For 6 crystals that contain silver we collect here the Fermi velocities, obtained from calculations with PBE in Elk. Before these calculations, all structures were relaxed with r2SCAN. The mean atomic mass column needs no calculation, since it is fixed by the formula of each crystal.

| crystal | structure | mean atomic mass (u) | mean Fermi velocity (×10⁵ m/s) |
|---|---|---|---|
| TiIn2Ag | P3m1 | 96 | 2.65 |
| Ag2Sn | antifluorite | 111 | 11.10 |
| CdAg2Pb | F-43m | 134 | 10.81 |
| NbAg | P4/nmm | 100 | 4.01 |
| AgAu | P4/mmm | 152 | 12.22 |
| MgAg | CsCl type | 66 | 12.69 |

In this table, the mean atomic mass and the Fermi velocity show no clear relation to each other. The Fermi velocity spans a range from 2.65 ×10⁵ m/s for TiIn2Ag to 12.69 ×10⁵ m/s for MgAg.